Table of band gap and mean nearest-neighbour distance for crystals of space group Fm-3m that contain fluorine

For 10 crystals of space group Fm-3m that contain fluorine I calculated the band gap and mean nearest-neighbour distance with PBEsol, using GPAW, and collected the results below.

\begin{tabular}{lrr}
\hline
crystal & band gap (eV) & mean nearest-neighbour distance (Å) \\
\hline
Rb2CrTlF6 & 2.119 & 2.2349 \\
Rb2PtF6 & 2.744 & 2.1854 \\
NaMoF6 & 0.000 & 1.9332 \\
Cs2InTlF6 & 3.792 & 2.3879 \\
KNa2VF6 & 0.000 & 2.2079 \\
Rb2NiF6 & 1.763 & 2.0563 \\
KNa2CoF6 & 0.000 & 2.1913 \\
K3CrF6 & 2.406 & 2.1952 \\
SnF3 & 2.675 & 2.0313 \\
Cs2CoAgF6 & 0.000 & 2.2218 \\
\hline
\end{tabular}

Band gap and mean nearest-neighbour distance don't follow each other in any obvious way here. Averaged over the 3 crystals that contain sodium, the band gap is 0.000 eV. For the rest it is 2.214 eV.

One thing to remember: PBEsol tends to underestimate band gaps relative to measurement.